**Computed mean nearest-neighbour distance and ionisation energy of films with (001) faces**

For 10 films with (001) faces we calculated the mean nearest-neighbour distance and ionisation energy with PBE in VASP, and the results are gathered in the table below.

<table>
<tr><th>crystal</th><th>crystal structure</th><th>film</th><th>mean nearest-neighbour distance (Å)</th><th>ionisation energy (eV)</th></tr>
<tr><td>Na2InCuP2(001)</td><td>P-4m2</td><td>14.2 Å</td><td>2.7367</td><td>2.22</td></tr>
<tr><td>Al2Ga2SiO8(001)</td><td>C2/m</td><td>7.5 Å</td><td>1.8138</td><td>6.62</td></tr>
<tr><td>GeO2(001)</td><td>Pa-3</td><td>7.1 Å</td><td>1.8404</td><td>7.80</td></tr>
<tr><td>TiO2(001)</td><td>P4_2/mnm</td><td>8.9 Å</td><td>1.8083</td><td>6.39</td></tr>
<tr><td>SiO2(001)</td><td>P4_12_12</td><td>7.1 Å</td><td>1.5890</td><td>8.09</td></tr>
<tr><td>CeO2(001)</td><td>I4_1/amd</td><td>5.9 Å</td><td>2.2205</td><td>4.80</td></tr>
<tr><td>KSbS2(001)</td><td>C2/c</td><td>14.8 Å</td><td>2.6380</td><td>4.76</td></tr>
<tr><td>BaO2(001)</td><td>I4/mmm</td><td>10.4 Å</td><td>1.9001</td><td>4.40</td></tr>
<tr><td>SnTe(001)</td><td>rock salt</td><td>16.0 Å</td><td>3.0705</td><td>4.22</td></tr>
<tr><td>GeSnO4(001)</td><td>P2_1/c</td><td>7.5 Å</td><td>1.9020</td><td>7.43</td></tr>
</table>

Looking at the mean nearest-neighbour distance, the values span from 1.5890 Å for SiO2(001) to 3.0705 Å for SnTe(001). Sorting the table by mean nearest-neighbour distance shows the ionisation energy mostly falling, so crystals with a larger mean nearest-neighbour distance usually have a lower ionisation energy. The tendency does not hold for GeO2(001) and TiO2(001). Although the mean nearest-neighbour distance of GeO2(001) is larger (1.8404 Å against 1.8083 Å), its ionisation energy is higher than that of TiO2(001) (7.80 eV against 6.39 eV). BaO2(001) and GeSnO4(001) match closely in mean nearest-neighbour distance (1.9001 Å versus 1.9020 Å) but are well apart in ionisation energy, where BaO2(001) has 4.40 eV and GeSnO4(001) has 7.43 eV.